Calculated with WC in SIESTA, the density and maximum zone-centre phonon frequency without LO shift of 8 crystals that contain hafnium are collected in the table below.

\begin{tabular}{lrrr}
\hline
crystal & structure & density (g/cm³) & max. phonon at Γ, no LO shift (cm⁻¹) \\
\hline
HfWO5 & Pmma & 8.4 & 962.38 \\
Sr2HfSnO6 & I4/m & 7.0 & 793.07 \\
HfO2 & P4\_2/nmc & 10.7 & 669.01 \\
MgHfSi & P6\_3/mmc & 7.3 & 393.56 \\
ScHfSi & P6\_3/mmc & 7.7 & 339.77 \\
HfCoBi & half-Heusler & 12.9 & 219.19 \\
HfRuTe & half-Heusler & 11.0 & 207.80 \\
HfAu2 & I4/mmm & 17.6 & 153.45 \\
\hline
\end{tabular}

At the top of the maximum zone-centre phonon frequency without LO shift range sits HfWO5 with 962.38 cm⁻¹. At the bottom is HfAu2 with 153.45 cm⁻¹. As a general tendency, a higher maximum zone-centre phonon frequency without LO shift goes with a lower density in this table. Against the tendency, HfWO5 shows a higher maximum zone-centre phonon frequency without LO shift than MgHfSi (962.38 cm⁻¹ vs. 393.56 cm⁻¹), while its density is higher (8.4 g/cm³ vs. 7.3 g/cm³). The 3 crystals that contain oxygen have a mean maximum zone-centre phonon frequency without LO shift of 808.15 cm⁻¹. The others average 262.75 cm⁻¹.